**Elastic constant C44 and elastic constant C11 of crystals of space group P4/mmm**

SevenNet calculations at the SevenNet-0 level were carried out for 17 crystals of space group P4/mmm, and the resulting elastic constant C44 and elastic constant C11 are tabulated below. The mean atomic mass is not a result of the calculations but follows directly from the formula.

| crystal | C44 (GPa) | C11 (GPa) | mean atomic mass (u) |
|---|---|---|---|
| SrHf2PbO6 | 71.3 | 323.81 | 74.8 |
| SrCaNb2O6 | 38.8 | 331.62 | 41.0 |
| Cd3BN3 | 22.7 | 171.66 | 55.7 |
| Cs2HgPbBr6 | 4.8 | 39.35 | 115.3 |
| Sc2AlInN4 | 117.6 | 337.61 | 36.0 |
| AlNi6Ru | 103.2 | 332.80 | 60.0 |
| Ba2ZrTaO6 | 63.2 | 288.78 | 64.3 |
| Ba2LiScO4 | 23.1 | 161.52 | 48.8 |
| Fe2CoRhN | 22.7 | 240.21 | 57.5 |
| La3Al2FeO9 | 100.5 | 307.25 | 44.7 |
| LaGa2BiO6 | 85.5 | 271.40 | 58.3 |
| BaCaSn2O6 | 59.4 | 251.42 | 51.1 |
| Nb2CN | 74.9 | 455.26 | 53.0 |
| ZrHfGe2O6 | 23.4 | 233.68 | 51.1 |
| FePbCO2 | 42.3 | 131.44 | 61.4 |
| Sr2CoNiO5 | 32.9 | 171.45 | 41.4 |
| BaCaNb2O6 | 39.5 | 305.59 | 45.9 |

Crystals with a higher elastic constant C11 tend to have a higher elastic constant C44 as well. This tendency is not followed by SrCaNb2O6 and LaGa2BiO6. Although SrCaNb2O6 has the higher elastic constant C11 (331.62 GPa against 271.40 GPa), its elastic constant C44 is lower (38.8 GPa against 85.5 GPa). The mean elastic constant C11 amounts to 364.16 GPa among the 3 crystals that contain niobium and to 233.03 GPa among the rest. The elastic constant C44 is 38.8 GPa for SrCaNb2O6 and 117.6 GPa for Sc2AlInN4, a clear difference, even though the elastic constant C11 is almost the same (331.62 GPa and 337.61 GPa).